Using SevenNet 0.13.0 and SevenNet-0, we calculated the elastic constant C11, bulk modulus, longitudinal speed of sound and volume per atom of 9 crystals of three elements, and the table that follows lists them for each crystal.

| crystal | structure | C11 (GPa) | bulk modulus (GPa) | longitudinal speed of sound (km/s) | volume per atom (Å³) |
|---|---|---|---|---|---|
| HfNbB2 | R-3m | 350 | 234.25 | 6.193 | 13.379 |
| Al3GaH12 | R-3m | 57 | 26.02 | 6.100 | 11.796 |
| WSiC2 | P-4m2 | 377 | 237.57 | 5.920 | 11.518 |
| Ta2NbN3 | P3 | 345 | 291.52 | 5.802 | 11.603 |
| AlCoNi | half-Heusler | 183 | 144.49 | 5.692 | 13.687 |
| Ga2InP3 | I-4m2 | 109 | 68.94 | 5.006 | 22.505 |
| Nd2CuS4 | I4/mmm | 172 | 94.79 | 4.861 | 21.277 |
| ThRb2F6 | P-62m | 62 | 41.38 | 3.491 | 18.101 |
| InAu2Pd | I-4m2 | 143 | 128.13 | 3.204 | 18.036 |

On the whole, the bulk modulus rises along with the elastic constant C11: where the elastic constant C11 is higher, the bulk modulus is usually higher too. Contrary to this tendency, HfNbB2 has a higher elastic constant C11 than Ta2NbN3 (350 GPa against 345 GPa), while its bulk modulus is lower (234.25 GPa against 291.52 GPa). As for the elastic constant C11, the two ends of the range are marked by WSiC2 with 377 GPa and by Al3GaH12 with 57 GPa.